# Computed elastic constant C12 and shear modulus, crystals of two elements

The table lists the elastic constant C12 and shear modulus of 14 crystals of two elements, calculated with PET-OMAD-S in UPET.

| crystal | structure | C12 (GPa) | shear modulus (GPa) |
|---|---|---|---|
| RbH | rock salt | 8 | 9 |
| GeS | rock salt | 14 | 37 |
| GeSe | R3m | 27 | 26 |
| ZnSe2 | Pa-3 | 48 | 31 |
| AlAs | zinc blende | 51 | 37 |
| Si7C | P3m1 | 60 | 56 |
| Ag2O | CdI2 type | 85 | 32 |
| TiBe | CsCl type | 102 | 74 |
| AlN | zinc blende | 150 | 114 |
| W2Ge3 | I4/mmm | 151 | 82 |
| NbMo2 | CdI2 type | 166 | 75 |
| FeSi | CsCl type | 168 | 125 |
| TaP | I4_1md | 169 | 109 |
| TaN | WC type | 182 | 199 |

Where the elastic constant C12 is higher, the shear modulus tends to be higher as well. The tendency does not hold for ZnSe2 against GeS. With an elastic constant C12 of 48 GPa against 14 GPa, ZnSe2 still has a shear modulus of 31 GPa, which is lower than the 37 GPa of GeS. At 199 GPa, the shear modulus of TaN is the highest. At 9 GPa, that of RbH is the lowest.